For 10 point defects in crystals that contain phosphorus we calculated the change in volume per atom, maximum gap near the Fermi level and distance to the site's neighbours with PBEsol, using GPAW. The results are collected in the table below.

```
crystal      crystal structure                                                                defect  change in volume (%)  max. gap near the Fermi level (eV)  mean distance to neighbours (Å)
Al4AsP3                     Pm                                                                25% Zn                −1.215                                1.34                           2.3733
Al2AsP                     R3m  Zn-doped, −1.2% biaxial strain in the (0001) plane, cell of 28 atoms                 0.297                                1.16                           2.3792
Ga3InP4                  P-43m                                                              6.25% Si                 0.462                                0.95                           2.4245
Al5As4P                  I-4m2                                            Sn-doped, cell of 50 atoms                 0.494                                1.33                           2.6019
Al3As2P                   P3m1  Ge-doped, +1.2% biaxial strain in the (0001) plane, cell of 24 atoms                 0.755                                1.04                           2.4737
BeGeP2                   I-42d                                            Li-doped, cell of 32 atoms                 1.458                                0.67                           2.3134
GaP                zinc blende                                                              12.5% Ge                 1.545                                0.92                           2.4085
Y2PF3                     Cmmm                                            Si-doped, cell of 24 atoms                 2.029                                0.54                           2.8326
K3Li3AsP                   R3m                                            Te-doped, cell of 32 atoms                 2.401                                0.94                           2.6530
Al3In2As3P2                R3m                                            Te-doped, cell of 30 atoms                 2.608                                0.57                           2.7327
```

In general, the distance to the site's neighbours tends to be larger where the change in volume per atom is larger. This tendency is not without exceptions. Li-doped BeGeP2 has a larger change in volume per atom than Ga3InP4 with 6.25% Si (1.458 % against 0.462 %), yet its distance to the site's neighbours is smaller (2.3134 Å against 2.4245 Å). Values of the distance to the site's neighbours range from 2.3134 Å for Li-doped BeGeP2 to 2.8326 Å for Si-doped Y2PF3.